## Calculated formation energy and density of crystals that contain vanadium

Table 1 lists the formation energy and density of 8 crystals that contain vanadium, calculated at the PBEsol level with Quantum ESPRESSO 7.5.

| crystal | structure | formation energy (eV/atom) | density (g/cm³) |
|---|---|---|---|
| V4Zn5 | I4/mmm | -0.06 | 7.359 |
| VMnBe | Ama2 | -0.17 | 6.111 |
| Ti2V2PdSi3 | Pmmm | -0.54 | 5.993 |
| Ba2VSbN4 | P4mm | -0.57 | 6.234 |
| ZrVCN | P3m1 | -0.69 | 6.604 |
| CaVCl5 | C2/c | -1.72 | 2.562 |
| V2O3 | R-3c | -2.37 | 5.308 |
| NaTiV2O6 | Cm | -2.52 | 3.744 |

There is a clear tendency for the formation energy to be higher in crystals whose density is higher. Exceptions do occur. ZrVCN has a higher density than VMnBe (6.604 g/cm³ against 6.111 g/cm³), yet its formation energy is lower (-0.69 eV/atom against -0.17 eV/atom). Of all entries, V4Zn5 has the highest formation energy (-0.06 eV/atom) and NaTiV2O6 the lowest (-2.52 eV/atom).